For each of 7 point defects in crystals that contain barium, the table records the maximum gap near the Fermi level and maximum atomic spin moment as calculated with WC in SIESTA 5.4.2. Before these calculations, the structures were relaxed with PBEsol.

```
crystal	crystal structure	defect	max. gap near the Fermi level (eV)	max. spin moment of an atom (μB)
Ba2TiMnO6	Fm-3m	Pb-doped, cell of 40 atoms	0.920	2.5
BaSrTi2O6	R3m	Ti vacancy (site 2 of 2), cell of 29 atoms	0.996	0.8
BaCl2	Pnma	12.5% Te	3.083	0.8
Ba2HfTiO6	Pmm2	16.7% N	1.034	0.6
Ba2TiSnO6	Amm2	Sn vacancy, cell of 39 atoms	2.489	0.3
Ba2CuBrO2	R-3m	Ba vacancy, cell of 23 atoms	2.598	0.3
Ba2LaTaO6	R-3	Sn-doped, cell of 40 atoms	3.640	0.1
```

Crystals with a larger maximum gap near the Fermi level tend to have a smaller maximum atomic spin moment, although the relation is not strict. Compared with the Sn vacancy in Ba2TiSnO6, BaCl2 with 12.5% Te has the larger maximum gap near the Fermi level (3.083 eV against 2.489 eV) and yet the larger maximum atomic spin moment (0.8 μB against 0.3 μB).